Calculated band gaps for crystals that contain magnesium

Below you will find band gaps of 15 crystals that contain magnesium. The numbers come from PBE calculations run in FLEUR MaX-R8.1. All structures used here come from an earlier relaxation with r2SCAN. The mean atomic mass column is worked out from the formula and is not an output of the calculations.

| crystal | structure | mean atomic mass (u) | band gap (eV) |
|---|---|---|---|
| MgZnHg2O4 | Pmmm | 69.4 | 0.0 |
| Mg3P2 | Pn-3m | 27.0 | 1.1 |
| MgAl2 | Cmcm | 26.1 | 0.0 |
| MgCdO2 | P4/mmm | 42.2 | 0.4 |
| MgTe | rock salt | 76.0 | 0.4 |
| Mg2ZnO3 | P-3m1 | 27.0 | 3.2 |
| Mg5Pb | R32 | 54.8 | 0.0 |
| La2MgO4 | I4/mmm | 52.3 | 2.5 |
| MgZnO2 | Pmm2 | 30.4 | 1.6 |
| MgZnCd2O4 | Pmmm | 47.3 | 0.0 |
| Mg2GaTl | F-43m | 80.7 | 0.0 |
| MgZn3Te4 | Amm2 | 91.4 | 1.3 |
| Mg3SnTe2Se2 | Pmmm | 75.6 | 0.0 |
| MgTe | NiAs type | 76.0 | 0.9 |
| Lu2MgO4 | I4/mmm | 62.6 | 3.3 |

There is no obvious pattern connecting band gap with mean atomic mass in the table. The 7 crystals that contain oxygen have a mean band gap of 1.6 eV, against 0.5 eV for the rest.

One caveat: not all of these crystals are known to be makeable, and calculations of this kind do not settle that. Some are paper-only.